**Computed minimum optical phonon frequency, maximum zone-centre phonon frequency without LO shift and lattice parameter c for a set of crystals of space group Pmmm that contain silicon**

This table reports calculated minimum optical phonon frequency, maximum zone-centre phonon frequency without LO shift and lattice parameter c for 8 crystals of space group Pmmm that contain silicon. All values come from SevenNet-l3i5 calculations performed in SevenNet.

| crystal | min. optical phonon at Γ (cm⁻¹) | max. phonon at Γ, no LO shift (cm⁻¹) | c (Å) |
|---|---|---|---|
| Si3GeO8 | 191.4 | 901.35 | 6.0827 |
| TaW3Si8 | 103.6 | 463.70 | 7.9747 |
| Ti3NbSi4 | -44.6 | 347.59 | 7.6072 |
| SiGe2PbO8 | -56.8 | 832.24 | 6.5609 |
| Zr2HfSiO8 | -157.7 | 860.30 | 6.8111 |
| WSi2PbO8 | -312.9 | 847.26 | 6.6477 |
| HfSi2PbO8 | -320.6 | 855.03 | 6.7498 |
| ZrSi2PbO8 | -323.2 | 829.95 | 6.8335 |

In the majority of cases, the crystals of larger lattice parameter c are those of lower maximum zone-centre phonon frequency without LO shift. One departure from the trend concerns Zr2HfSiO8 and SiGe2PbO8. With 6.8111 Å against 6.5609 Å, Zr2HfSiO8 has the larger lattice parameter c, but its maximum zone-centre phonon frequency without LO shift (860.30 cm⁻¹) is higher than that of SiGe2PbO8 (832.24 cm⁻¹). The largest lattice parameter c in the table belongs to TaW3Si8, with 7.9747 Å. At the other end of the range lies Si3GeO8, with 6.0827 Å. Where a phonon frequency in the table is listed as negative, it stands for an imaginary frequency, and the structure is accordingly not stable in this form.